## Table of work function and surface energy: films with (010) faces that contain silicon

This table collects 17 films with (010) faces that contain silicon. Their work function and surface energy were calculated with VASP at the PBEsol level.

| crystal | crystal structure | film | work function (eV) | surface energy (J/m²) |
|---|---|---|---|---|
| Y2Al2SiGe(010) | Amm2 | 8.0 Å | 3.617 | 1.4 |
| NiPdSiGe(010) | P2_1/m | 5.1 Å | 4.552 | 1.5 |
| NiPdSi2(010) | Pmn2_1 | 10.7 Å | 4.788 | 1.9 |
| NiSi(010) | Pmmn | 13.1 Å | 4.899 | 1.9 |
| ZrTiSiGe(010) | P2_1/m | 3.7 Å | 4.017 | 1.9 |
| TiVSi4(010) | Amm2 | 6.9 Å | 4.551 | 2.0 |
| TiNbSi4(010) | Amm2 | 7.0 Å | 4.601 | 2.1 |
| PtIrSiGe(010) | Pmc2_1 | 12.2 Å | 4.921 | 2.1 |
| SrHfRu4Si4(010) | C2/m | 8.3 Å | 4.286 | 2.2 |
| NbWSi2Ge2(010) | Cm | 4.9 Å | 4.748 | 2.3 |
| HfCoNiSi2(010) | C2/m | 3.7 Å | 4.636 | 2.4 |
| Ti2NiPtSi2(010) | P2_1/m | 3.7 Å | 4.562 | 2.4 |
| ZrPtSi2(010) | Pmc2_1 | 6.9 Å | 3.062 | 2.5 |
| TiIrSi(010) | Pnma | 3.8 Å | 4.636 | 2.5 |
| ZrRuSi2(010) | Pmc2_1 | 7.1 Å | 3.022 | 2.7 |
| ZrIr2MoSi2(010) | Pmc2_1 | 21.7 Å | 3.900 | 2.8 |
| CoNiSi2(010) | Pmn2_1 | 5.2 Å | 4.987 | 2.8 |

The mean surface energy is 1.8 J/m² for the 5 crystals that contain germanium and 2.4 J/m² for all the others. The work function does not follow the surface energy in any obvious pattern within this set.